# Films with (100) faces: calculated electron affinity, band gap and ionisation energy

All values of electron affinity, band gap and ionisation energy in the table refer to 6 films with (100) faces and were computed with VASP at the PBE level. Prior to these calculations, all structures were relaxed with PBEsol.

| crystal | crystal structure | film | electron affinity (eV) | band gap (eV) | ionisation energy (eV) |
|---|---|---|---|---|---|
| MgGeO3(100) | C2/m | 6.2 Å | 4.320 | 3.553 | 7.9 |
| ZrTiO4(100) | Pmn2_1 | 3.9 Å | 3.350 | 4.212 | 7.6 |
| ZrO2(100) | P2_1/c | 5.1 Å | 3.927 | 3.398 | 7.3 |
| HfO2(100) | P4_2/nmc | 7.1 Å | 2.023 | 3.717 | 5.7 |
| PdSeS(100) | Pca2_1 | 5.8 Å | 4.592 | 0.727 | 5.3 |
| NaLaCd4P4(100) | P2/m | 21.0 Å | 3.313 | 0.946 | 4.3 |

The ionisation energy ranges from 4.3 eV for NaLaCd4P4(100) to 7.9 eV for MgGeO3(100). Across the table, the ionisation energy generally follows the band gap: where the band gap is larger, the ionisation energy is usually higher too. This trend does not hold for every pair, however. Of ZrTiO4(100) and MgGeO3(100), ZrTiO4(100) has the larger band gap (4.212 eV against 3.553 eV), yet its ionisation energy (7.6 eV) is lower than that of MgGeO3(100) (7.9 eV).